For this exercise we take 13 crystals of three elements and tabulate their density and net spin moment per atom, values that were calculated with PBEsol using the unnamed plane-wave code.

```
crystal   structure  density (g/cm³)  net moment per atom (μB)
MnPt2Se3      P-3m1             9.89                      0.76
TaVO4          Pnc2             7.63                      0.33
Ni8Pd3Pt       C2/m            11.38                      0.55
FeRu2Si     Heusler             9.56                      0.92
CeMn2Ge2     I4/mmm             7.94                      0.78
NbVO4        P2_1/c             5.33                      0.33
CeNiAs     P6_3/mmc             8.18                      0.25
NbMnSn2        P2_1             8.58                      0.67
Al2CoB6        R-3m             4.04                      0.18
CeTl3F6       Fm-3m             6.39                      0.08
FeNi2C           Cc             8.02                      0.56
TiMnCo         Imma             7.47                      0.22
CuPbF6          P-1             5.42                      0.12
```

As a rule, though not without exceptions, a higher density goes together with a larger net spin moment per atom in this table. A case that runs against it is Ni8Pd3Pt, whose density of 11.38 g/cm³ exceeds the 7.94 g/cm³ of CeMn2Ge2, while its net spin moment per atom of 0.55 μB is smaller than the value for CeMn2Ge2, 0.78 μB.

The same kind of reversal occurs for TiMnCo relative to NbVO4. Here TiMnCo is the crystal with the higher density, 7.47 g/cm³ as opposed to 5.33 g/cm³, while its net spin moment per atom turns out to be smaller than that of NbVO4 (0.22 μB against 0.33 μB). Averaging the density over the 3 crystals that contain nickel gives 9.19 g/cm³, compared with 7.22 g/cm³ for the rest. The density ranges from 4.04 g/cm³ for Al2CoB6 up to 11.38 g/cm³ for Ni8Pd3Pt.